Listed below are 8 films with (100) faces that contain oxygen with their electron affinity, surface energy, band gap and ionisation energy. These are calculated values, obtained with PBEsol in Quantum ESPRESSO.

```
crystal,crystal structure,film,electron affinity (eV),surface energy (J/m²),band gap (eV),ionisation energy (eV)
GeSnO4(100),Pmn2_1,4.6 Å,6.6,1.879,0.2,6.78
BaPbO3(100),I4/mcm,12.0 Å,5.8,0.807,0.2,6.03
AlPO4(100),I-4,10.1 Å,4.5,1.088,3.9,8.38
AlGaO3(100),C2/m,17.7 Å,3.9,0.579,3.3,7.14
YTaO4(100),P2_1,10.2 Å,3.8,1.216,3.0,6.82
LaInO3(100),Pnma,11.9 Å,3.5,1.061,2.3,5.79
NaNO2(100),Imm2,5.3 Å,3.0,0.200,2.2,5.25
Al2O3(100),C2/m,5.8 Å,2.8,0.718,4.2,7.04
```

Crystals with a higher ionisation energy tend, on the whole, to have a larger band gap as well. For GeSnO4(100) and LaInO3(100) the tendency is reversed. The ionisation energy is 6.78 eV for GeSnO4(100) and 5.79 eV for LaInO3(100), while the band gap is 0.2 eV and 2.3 eV, so that the band gap of GeSnO4(100) is smaller despite its higher ionisation energy.

The highest ionisation energy belongs to AlPO4(100) (8.38 eV), and the lowest ionisation energy to NaNO2(100) (5.25 eV). Although the ionisation energy of GeSnO4(100) and that of YTaO4(100) are almost equal, at 6.78 eV and 6.82 eV, their band gap differs clearly: 0.2 eV against 3.0 eV. Averaged over the 3 crystals that contain aluminium, the ionisation energy is 7.52 eV. For the remaining crystals it is 6.13 eV.